## Crystals that contain aluminium: shear modulus and density

This table gives shear modulus and density for 11 crystals that contain aluminium. They were computed in SevenNet 0.13.0 at the SevenNet-l3i5+D3(BJ) level. The mean atomic mass is taken from the formula rather than from the calculations.

```
crystal             shear modulus (GPa)  mean atomic mass (u)  density (g/cm³)
AlGa2In3Se4S2 (Cm)                   12                  74.2            4.746
AlGaAg2S4 (Aem2)                     14                  55.1            4.282
AlGaAg2S4 (I-4)                      14                  55.1            4.334
Zn2AlAgS2O2 (Fmm2)                   22                  45.2            4.732
Zn2AlAgS4 (I-42m)                    23                  49.2            4.048
Al5As3P2 (R3m)                       35                  42.2            3.240
Al2AsP (P-4m2)                       36                  40.0            3.105
Al2CS (R3m)                          53                  24.5            2.673
La2ScAlO6 (P4/mmm)                   77                  44.6            6.139
AlInO3 (Imma)                       102                  38.0            6.260
Sc3AlIn2N6 (Cm)                     104                  39.6            5.792
```

At 104 GPa, the shear modulus of Sc3AlIn2N6 is the highest in the table. The lowest is that of AlGa2In3Se4S2, at 12 GPa. Across the table, the mean atomic mass tends to be lower in crystals whose shear modulus is higher. La2ScAlO6 departs from this pattern relative to Al2AsP. Its shear modulus is higher, 77 GPa against 36 GPa, while its mean atomic mass is higher, 44.6 u against 40.0 u. The 6 crystals that contain sulfur have a mean shear modulus of 23 GPa, the others one of 71 GPa. These results do not establish that every listed crystal can be synthesized. Some are known only from calculations.